The values of density and volume per atom in the table come from PBEsol calculations in VASP on 11 crystals that contain sulfur. We derive the mean atomic mass from the formula, not from the calculations.

| crystal | structure | density (g/cm³) | volume per atom (Å³) | mean atomic mass (u) |
|---|---|---|---|---|
| BiS | P4mm | 9.16 | 21.8 | 120.5 |
| PbS | P6_3/mmc | 6.33 | 31.4 | 119.6 |
| TaS | WC type | 11.76 | 15.0 | 106.5 |
| BaS | WC type | 4.42 | 31.8 | 84.7 |
| Sn2Se3S | Pm | 5.54 | 25.3 | 84.4 |
| SnS2 | CdI2 type | 4.35 | 23.2 | 60.9 |
| Zn2SeS | P-4m2 | 4.83 | 20.8 | 60.4 |
| RbAsS3 | cubic perovskite | 3.77 | 22.6 | 51.3 |
| SiGeS4 | Cmmm | 3.46 | 18.3 | 38.2 |
| BeS | NiAs type | 2.82 | 12.1 | 20.5 |
| Li2S | antifluorite | 1.69 | 15.1 | 15.3 |

At 11.76 g/cm³, the density of TaS exceeds that of every other crystal here, and at 1.69 g/cm³, the density of Li2S falls below all the rest. Crystals with a higher mean atomic mass mostly have a higher density as well. BiS and TaS run against this tendency: BiS has the higher mean atomic mass of the two (120.5 u against 106.5 u), yet its density, 9.16 g/cm³, is lower than that of TaS, 11.76 g/cm³. BiS is the less dense of the two although its atoms are heavier. The reason is that they take up more room, with a volume per atom of 21.8 Å³ against 15.0 Å³ for TaS.